# Calculated maximum shift of a host atom, outward shift of the neighbours, defect formation energy and density of states near the Fermi level of molybdenum vacancies in crystals that contain molybdenum

Here are the calculated maximum shift of a host atom, outward shift of the neighbours, defect formation energy and density of states near the Fermi level of 7 molybdenum vacancies in crystals that contain molybdenum. Method: r2SCAN, run in the unnamed code.

```
crystal    crystal structure                                               defect  max. shift of a host atom (Å)  mean outward shift of neighbours (Å)  defect formation energy (eV)  DOS within 0.4 eV of the Fermi level (states/eV per atom)
Ba2MoO4               I4/mmm                         Mo vacancy, cell of 34 atoms                           0.41                                 0.236                         1.044                                                        0.3
TaMoC2                 P-6m2                         Mo vacancy, cell of 35 atoms                           0.20                                 0.176                         5.694                                                        0.4
Zr2NbMoN4               Pmm2                         Mo vacancy, cell of 31 atoms                           0.19                                 0.153                         0.310                                                        0.4
V5Mo                   P-3m1                         Mo vacancy, cell of 35 atoms                           0.17                                −0.138                         3.115                                                        1.4
TiMo                    Cmmm                         Mo vacancy, cell of 31 atoms                           0.16                                −0.018                         2.859                                                        1.1
NbMo2CN2                P3m1           Mo vacancy (next to 6 N), cell of 23 atoms                           0.14                                 0.071                         1.830                                                        0.3
V3Mo5                  Im-3m  Mo vacancy (next to 2 Mo and 6 V), cell of 31 atoms                           0.06                                −0.031                         3.882                                                        0.8
```

The outward shift of the neighbours and the density of states near the Fermi level mostly run against each other: a larger outward shift of the neighbours usually means a lower density of states near the Fermi level. The Mo vacancy in TaMoC2 is an exception. Its outward shift of the neighbours is larger than that of the Mo vacancy in NbMo2CN2 (0.176 Å against 0.071 Å), but its density of states near the Fermi level is higher (0.4 states/eV per atom against 0.3 states/eV per atom). The largest outward shift of the neighbours is found for the Mo vacancy in Ba2MoO4 (0.236 Å), the smallest outward shift of the neighbours for the Mo vacancy in V5Mo (−0.138 Å).

Each defect is neutral. The energies assume atoms are exchanged with the pure elements.